## Band gap, mean nearest-neighbour distance and ionisation energy of sheets that contain sulfur from calculation

The table below collects the calculated band gap, mean nearest-neighbour distance and ionisation energy of 17 sheets that contain sulfur, obtained with PBE+D3(BJ) in Quantum ESPRESSO 7.5.

| crystal | form | band gap (eV) | mean nearest-neighbour distance (Å) | ionisation energy (eV) |
|---|---|---|---|---|
| Al2Cu2Bi2S3Cl8 | 2 layers | 1.271 | 2.237 | 6.186 |
| GeS2 | single layer | 1.443 | 2.249 | 5.615 |
| Al2SeS | single layer | 2.075 | 2.385 | 6.059 |
| GeSnS4 | single layer | 0.981 | 2.461 | 6.498 |
| Bi2S2O | single layer | 0.961 | 2.501 | 5.023 |
| CaBiS2F | single layer | 0.790 | 2.504 | 4.946 |
| LaBiS2O | single layer | 0.902 | 2.513 | 5.160 |
| GaInSeS | parallel, Se over S | 1.183 | 2.513 | 5.838 |
| GeSn3S8 | single layer | 1.166 | 2.514 | 6.606 |
| InS | parallel, S over a hollow | 1.384 | 2.532 | 6.119 |
| InSb2S4Cl | single layer | 1.644 | 2.566 | 6.053 |
| In2S3 | 3 layers | 0.691 | 2.581 | 6.671 |
| SnS2 | parallel, S over Sn | 1.338 | 2.583 | 6.741 |
| In4Se3S | 2 layers | 1.166 | 2.613 | 5.719 |
| BiSbS2I2 | single layer | 1.745 | 2.753 | 6.193 |
| Bi2S3 | single layer | 1.153 | 2.776 | 6.418 |
| Bi2Se2S | 2 layers | 0.541 | 2.874 | 5.596 |

No clear connection between the mean nearest-neighbour distance and the ionisation energy appears in these data.